# Comparing net spin moments per atom in crystals that contain vanadium

Using VASP 6.6.1 with r2SCAN, the net spin moments per atom were calculated for 16 crystals that contain vanadium. The table below shows what came out. The crystal structures used here were relaxed beforehand with a different method, PBE+U. The mean atomic mass is given for reference. It follows from the formula and is not something the calculations produce.

| crystal | structure | net moment per atom (μB) | mean atomic mass (u) |
|---|---|---|---|
| V3Mn3O8 | R-3m | 1.43 | 31.83 |
| VMnF5 | C2/c | 1.00 | 28.70 |
| NaVCr3O8 | Cm | 0.61 | 27.53 |
| V3CrTl2O8 | C2/m | 0.50 | 52.97 |
| CsVO2 | Cmce | 0.50 | 53.96 |
| Rb2V6O13 | C2/m | 0.29 | 32.60 |
| Ta2VFeO8 | Imm2 | 0.25 | 49.72 |
| Li2VNi3O8 | P2/c | 0.21 | 26.35 |
| RbLiVO3 | Cmcm | 0.17 | 31.89 |
| Ba2VGe2O8 | P4bm | 0.08 | 46.07 |
| Na4V2O7 | C2/m | 0.00 | 23.53 |
| SrLi2V2O7 | Cmcm | 0.00 | 26.28 |
| V2CdHgO7 | Ima2 | 0.00 | 47.90 |
| Rb4VCoO6 | Amm2 | 0.00 | 45.65 |
| RbV2F7 | Cmmm | 0.00 | 32.03 |
| Ca4NbVO8 | Cmmm | 0.00 | 30.87 |

For V3Mn3O8 the mean atomic mass is 31.83 u, and for RbV2F7 it is 32.03 u, which is very close. The net spin moment per atom of the two is not close at all: 1.43 μB compared with 0.00 μB. If we compare the mean atomic mass with the net spin moment per atom, no clear pattern appears. Knowing one of them here does not tell us much about the other.